Below are 11 crystals of three elements with their volume per atom and bulk modulus. All values come from LDA calculations run in VASP 6.6.1.

```
crystal	structure	volume per atom (Å³)	bulk modulus (GPa)
Au2PdPt	P-6m2	15.60	227.12
LaLu3N4	Pm-3m	14.04	178.28
AlInP2	P-4m2	22.32	80.18
Zn2CdSe3	P3m1	23.48	65.47
Ca2TeSe	P4/mmm	27.39	49.38
TaAlO4	I-4m2	11.25	201.25
Sc3AlSi	Pm-3m	23.23	68.36
ZnSnN2	P2_1/c	13.70	147.29
LiIr2Si	Heusler	11.82	264.71
Sn3PbS4	Pm-3m	23.58	67.44
MoAsBr	R3m	19.27	59.81
```

- At the two ends of the bulk modulus range are LiIr2Si, with 264.71 GPa, and Ca2TeSe, with 49.38 GPa.
- The bulk modulus mostly runs against the volume per atom. A crystal whose volume per atom is larger usually has a lower bulk modulus.
- The tendency does not hold for Au2PdPt and ZnSnN2. With a volume per atom of 15.60 Å³ against 13.70 Å³, Au2PdPt still has a bulk modulus of 227.12 GPa, which is higher than the 147.29 GPa of ZnSnN2.